For 9 crystals that contain antimony, the mean nearest-neighbour distance and formation energy were calculated with PBE using VASP 6.6.1. The values are given below. The column with the mean atomic mass is derived from the formula, not from the calculated results.

```
crystal,mean nearest-neighbour distance (Å),mean atomic mass (u),formation energy (eV/atom)
YGeSbS4 (I-4m2),2.726,58.79,-0.80
AlGa2Sb3 (Cc),2.691,88.62,-0.16
Ga2B2SbP3 (Fmm2),2.156,46.97,-0.03
AlB5Sb6 (P3m1),2.317,67.63,0.38
Ni4SbAsP2S4 (P1),2.269,51.80,-0.31
BiSb (zinc blende),3.094,165.37,0.23
Ta3Sb2 (R-3m),2.881,157.27,-0.02
AlGaSbP (Cm),2.474,62.36,-0.28
GaSb2P3 (I-4m2),2.538,67.69,0.17
```

The largest mean nearest-neighbour distance in the table is found for BiSb (3.094 Å), and the smallest mean nearest-neighbour distance for Ga2B2SbP3 (2.156 Å). On the whole, mean atomic mass increases along with mean nearest-neighbour distance: where the mean nearest-neighbour distance is larger, the mean atomic mass is usually higher too. Exceptions exist, such as YGeSbS4 compared with AlB5Sb6. The mean nearest-neighbour distance of YGeSbS4 (2.726 Å) is larger than that of AlB5Sb6 (2.317 Å), but its mean atomic mass (58.79 u) is lower than 67.63 u.